For 8 crystals of the CsCl type, we worked out the lattice parameter a and density. The method was BLYP, and the program was VASP 6.6.1. The table shows the values. Unlike the other columns, the mean atomic mass is not calculated. It is taken from the formula.

| crystal | a (Å) | density (g/cm³) | mean atomic mass (u) |
|---|---|---|---|
| AlRu | 3.04 | 8 | 64 |
| TaTe | 3.49 | 12 | 154 |
| PbTe | 4.13 | 8 | 167 |
| PbS | 3.75 | 8 | 120 |
| ScAl | 3.42 | 3 | 36 |
| TiAl | 3.22 | 4 | 37 |
| PbSe | 3.89 | 8 | 143 |
| ZnCu | 3.02 | 8 | 64 |

Of all the crystals, PbTe has the largest lattice parameter a (4.13 Å). ZnCu has the smallest lattice parameter a (3.02 Å). The lattice parameter a and the mean atomic mass tend to rise together. A crystal with a larger lattice parameter a usually has a higher mean atomic mass too. ScAl does not fit the trend when compared with ZnCu. It has the larger lattice parameter a of the two (3.42 Å and 3.02 Å). However, its mean atomic mass is lower (36 u and 64 u). The 3 crystals that contain lead have a mean lattice parameter a of 3.92 Å. For the rest, the mean is 3.24 Å.